### The distance to the site's neighbours and substitution energy of aluminium-doped crystals

Below are calculated distance to the site's neighbours and substitution energy for 13 aluminium-doped crystals. The calculations used PET-MAD-S 1.6 and ran in UPET.

| crystal | crystal structure | defect | mean distance to neighbours (Å) | substitution energy (eV) |
|---|---|---|---|---|
| ZnSiN2 | R3m | Al-doped, cell of 28 atoms | 1.791 | -0.591 |
| NbSiC2 | R3m | Al-doped, cell of 28 atoms | 2.042 | -0.188 |
| Si3Sn | R3 | Al-doped, cell of 24 atoms | 2.525 | 0.173 |
| Ga4SnO8 | C2/m | Al-doped, cell of 26 atoms | 1.777 | -2.903 |
| Ru2SiGe | P4/mmm | Al-doped, cell of 32 atoms | 2.607 | -1.590 |
| Si4GeC5 | P3m1 | Al-doped, cell of 40 atoms | 1.972 | 1.074 |
| LaRuSi | P4/nmm | Al-doped, cell of 24 atoms | 2.529 | 0.748 |
| GaInAs2 | P3m1 | Al-doped, −1.5% biaxial strain in the (0001) plane, cell of 36 atoms | 2.497 | -0.351 |
| ScInCu2 | Heusler | Al-doped, cell of 32 atoms | 2.617 | -0.368 |
| Pd2Si | P-62m | Al-doped, cell of 27 atoms | 2.520 | -0.197 |
| SiPbC2 | P3m1 | Al-doped, cell of 48 atoms | 2.088 | 0.089 |
| RhO2 | P4_2/mnm | Al-doped, cell of 24 atoms | 1.898 | -4.995 |
| Cs2SiSe4 | C2/m | Al-doped, cell of 28 atoms | 2.388 | -0.330 |

The distance to the site's neighbours and the substitution energy show no clear link in this table. The distance to the site's neighbours ranges from 1.777 Å for Al-doped Ga4SnO8 up to 2.617 Å for Al-doped ScInCu2.